## Poisson's ratio, shear modulus and bulk modulus of crystals of space group P31m

Each of the 13 crystals of space group P31m in the table was calculated with PET-OMat-S in UPET, and the columns give the Poisson's ratio, shear modulus and bulk modulus that came out.

```
crystal      Poisson's ratio  shear modulus (GPa)  bulk modulus (GPa)
Mg3Zn2CdTe6           0.3199                   15               36.15
Cd12Te2SeS9           0.3498                   16               47.85
Cd5HgSeS5             0.3536                   16               50.66
MgCd5SeS5             0.3502                   17               51.86
ZnCd5SeS5             0.3425                   19               53.06
Zn6Se5S               0.2928                   27               57.08
TaNb2Cr3N6            0.4071                   39              195.95
Y3AlIn2N6             0.3306                   45              117.87
Al6P5N                0.2700                   50               92.32
ZrRuSb                0.3237                   55              136.48
Sc2Al3InN6            0.3033                   69              152.33
ScAl2Ga3N6            0.2686                   92              169.00
Al2GaB3N6             0.2684                  129              236.44
```

- A lower Poisson's ratio is usually found in the crystals with a higher shear modulus, although not in every case.
- Compare TaNb2Cr3N6 with Mg3Zn2CdTe6. Although TaNb2Cr3N6 has a higher shear modulus (39 GPa versus 15 GPa), its Poisson's ratio is higher (0.4071 versus 0.3199).
- Sorted from the highest Poisson's ratio to the lowest Poisson's ratio, the list starts with TaNb2Cr3N6 at 0.4071 and ends with Al2GaB3N6 at 0.2684.
- The mean Poisson's ratio is 0.2882 among the 5 crystals that contain aluminium and 0.3425 among the rest.

A word of caution: whether each of these crystals can be made is not something these calculations show. Some exist only on paper.